Mean nearest-neighbour distance and shear modulus of crystals of space group P4/mmm

For 11 crystals of space group P4/mmm, the mean nearest-neighbour distance and shear modulus given below were obtained from MACE-MPA-0 calculations performed in MACE.

| crystal | mean nearest-neighbour distance (Å) | shear modulus (GPa) |
|---|---|---|
| In5Ag | 3.1783 | 5 |
| GaCuTeSe | 2.7231 | 27 |
| GaNi3Hg2 | 2.6202 | 37 |
| AlTlNi2 | 2.6641 | 41 |
| HfTaGe2 | 2.6541 | 50 |
| Al2Co9Ge | 2.5123 | 54 |
| AlPb2SbO6 | 2.1237 | 88 |
| EuTi2PbO6 | 2.1293 | 96 |
| YSc2GaN4 | 2.1287 | 109 |
| HfMoSi4 | 2.6001 | 128 |
| ZrHfTi2N4 | 2.1949 | 130 |

ZrHfTi2N4 has the highest shear modulus in the table (130 GPa), and In5Ag the lowest shear modulus (5 GPa). A higher shear modulus generally goes with a smaller mean nearest-neighbour distance in this set. The tendency does not hold for HfMoSi4 relative to AlPb2SbO6: with 128 GPa against 88 GPa, HfMoSi4 has the higher shear modulus, but its mean nearest-neighbour distance of 2.6001 Å is larger than that of AlPb2SbO6, 2.1237 Å. For the 3 crystals that contain hafnium, the shear modulus averages 103 GPa. The other crystals average 57 GPa.